This table contains 6 point defects in crystals that contain molybdenum together with their distance to the site's neighbours and change in volume per atom, each calculated with optPBE-vdW as implemented in VASP.

| crystal | crystal structure | defect | mean distance to neighbours (Å) | change in volume (%) |
|---|---|---|---|---|
| Mo4Se7S | R3m | N-doped, cell of 24 atoms | 2.0054 | -2.1 |
| MoN | P6_3/mmc | H-doped, cell of 32 atoms | 2.1776 | -0.3 |
| Mo2C | Pbcn | B-doped, cell of 24 atoms | 2.1595 | 0.6 |
| MoP | WC type | Pt-doped, cell of 36 atoms | 2.5274 | 0.6 |
| Mo3Ge | Pm-3n | Sb-doped, cell of 32 atoms | 2.8472 | 1.3 |
| WMo2Te4Se2 | P-6m2 | Sb-doped, cell of 36 atoms | 2.7666 | 3.1 |

Crystals with a larger distance to the site's neighbours tend to have a larger change in volume per atom, although not without exception. An exception is H-doped MoN: its distance to the site's neighbours is larger than that of B-doped Mo2C (2.1776 Å against 2.1595 Å), yet its change in volume per atom is smaller (-0.3 % against 0.6 %). With 3.1 %, the change in volume per atom of Sb-doped WMo2Te4Se2 is the largest in the set. With -2.1 %, that of N-doped Mo4Se7S is the smallest.